Using VASP with PBEsol, we obtained the density of states near the Fermi level and mean nearest-neighbour distance of 9 crystals of space group Imm2, listed below.

```
crystal,DOS within 0.2 eV of the Fermi level (states/eV per atom),mean nearest-neighbour distance (Å)
ScNbFe2Mo2,1.1,2.6048
V2SeS,0.8,2.4072
Ca2MgZnPd,0.6,2.8168
Ta3VWC5,0.4,2.1671
ZrMoP2,0.3,2.4917
ZrHf4CN4,0.3,2.2450
Cu4Au3,0.3,2.5840
HfSi2SnC2,0.2,2.1104
Si2C,0.1,1.9760
```

ScNbFe2Mo2 shows the highest density of states near the Fermi level in the table, at 1.1 states/eV per atom, while Si2C shows the lowest, at 0.1 states/eV per atom. As a general tendency, the mean nearest-neighbour distance is larger in crystals whose density of states near the Fermi level is higher. An exception appears for V2SeS and Cu4Au3, where V2SeS has the higher density of states near the Fermi level (0.8 states/eV per atom against 0.3 states/eV per atom) but a smaller mean nearest-neighbour distance (2.4072 Å against 2.5840 Å). Ta3VWC5 and ZrMoP2 do not follow the tendency either, since Ta3VWC5 has the higher density of states near the Fermi level (0.4 states/eV per atom vs. 0.3 states/eV per atom) while its mean nearest-neighbour distance is smaller than that of ZrMoP2 (2.1671 Å vs. 2.4917 Å).